### Crystals of space group Cm compared by density and effective electron mass

Calculations with PBEsol in VASP 6.6.1 supplied the density and effective electron mass for the 14 crystals of space group Cm listed here. Mean atomic masses follow from the chemical formulas and are therefore not computed quantities.

```
crystal,density (g/cm³),electron mass (mₑ),mean atomic mass (u)
Mg5Zn3TeSeS6,3.3,0.2,44.79
Na2MgSnSe3S,3.3,0.2,57.25
Al2Ga4SbAs3P2,4.5,0.1,61.78
Zn5Se2S3,4.7,0.1,58.10
Zn2Al3GaO8,4.8,0.3,29.24
Zn4Be2Te2Se3S,5.1,0.2,66.98
HfAl2MoO8,5.3,2.0,38.03
MnCdTeSe,5.3,0.1,93.48
GdAl2GaO6,5.4,0.4,37.69
Sc2AlBiO6,6.0,1.1,42.19
AlGa5In2N8,6.1,0.1,44.83
Sc2GaBiO6,6.6,1.2,46.46
Hf3Ti3N4O6,6.9,1.0,51.94
CaGaTlN2,7.7,0.1,68.44
```

In this table, the density and the effective electron mass show no clear relation to each other.